# Table of mean nearest-neighbour distance and surface energy for films with (11-20) faces

The table below lists the mean nearest-neighbour distance and surface energy of 15 films with (11-20) faces, all calculated with MACE-MPA-0 in MACE 0.3.16.

```
crystal            crystal structure   film  mean nearest-neighbour distance (Å)  surface energy (J/m²)
Ti3NbCN3(11-20)                  R3m  6.0 Å                                2.017                   2.52
Sc3AlN4(11-20)                  R-3m  7.8 Å                                2.080                   2.49
ZnS(11-20)                    P6_3mc  7.7 Å                                2.301                   0.41
NaLaSeO(11-20)                   R3m  8.0 Å                                2.389                   0.46
ZnHgSeS(11-20)                  P3m1  8.1 Å                                2.410                   0.19
Ga3SbAsP(11-20)                 P3m1  6.1 Å                                2.435                   0.50
AlInAsP(11-20)                  P3m1  8.1 Å                                2.442                   0.43
Ga2BiP(11-20)                    R3m  8.4 Å                                2.473                   0.33
Mg3HgSe2S2(11-20)               P3m1  6.2 Å                                2.474                   0.39
Al3In2As5(11-20)                 R3m  6.2 Å                                2.502                   0.53
Ga2In3As5(11-20)                 R3m  4.2 Å                                2.517                   0.41
TaNbAsP(11-20)                  P3m1  6.7 Å                                2.517                   1.88
Ga2SbAs(11-20)                   R3m  8.3 Å                                2.520                   0.44
Pb3Se2S(11-20)                 P-3m1  8.7 Å                                2.822                   0.21
ThPb(11-20)                     R-3m  5.2 Å                                3.348                   0.86
```

Of all the crystals in the table, Ti3NbCN3(11-20) has the highest surface energy at 2.52 J/m², while ZnHgSeS(11-20) has the lowest at 0.19 J/m². In this table the mean nearest-neighbour distance and the surface energy show no clear relation to each other.